For 11 crystals of space group P-4m2 I computed density, lattice parameter a and net spin moment per atom at the r2SCAN level in the unnamed plane-wave code. The table gives the values.

| crystal | density (g/cm³) | a (Å) | net moment per atom (μB) |
|---|---|---|---|
| VSiC2 | 3.85 | 3.13 | 0.2 |
| ZnCuO2 | 5.79 | 3.13 | 0.2 |
| TiNbO4 | 5.51 | 3.46 | 0.2 |
| TiTaO4 | 7.90 | 3.46 | 0.2 |
| MnTlCuN2 | 7.08 | 3.67 | 0.5 |
| Gd2O3 | 7.38 | 3.82 | 2.8 |
| V2AgSb3 | 8.00 | 3.83 | 0.4 |
| Fe3Cu3Sb2 | 8.65 | 3.87 | 1.1 |
| MgMnSe2 | 3.84 | 4.17 | 0.0 |
| TiAl2GaSb4 | 4.55 | 4.36 | 0.1 |
| Gd2MnCoPb2 | 9.72 | 4.55 | 3.3 |

The largest value of net spin moment per atom in this set, 3.3 μB, is that of Gd2MnCoPb2. The smallest, 0.0 μB, is that of MgMnSe2. Sorting by net spin moment per atom shows a tendency: the crystals with a larger net spin moment per atom mostly have a higher density.

An exception is MnTlCuN2: its net spin moment per atom (0.5 μB) is larger than that of TiTaO4 (0.2 μB), yet its density (7.08 g/cm³) is lower than that of TiTaO4 (7.90 g/cm³). Comparing Gd2O3 with V2AgSb3 gives another exception. Gd2O3 has the larger net spin moment per atom, 2.8 μB compared with 0.4 μB. Its density, however, is lower, with 7.38 g/cm³ for Gd2O3 and 8.00 g/cm³ for V2AgSb3.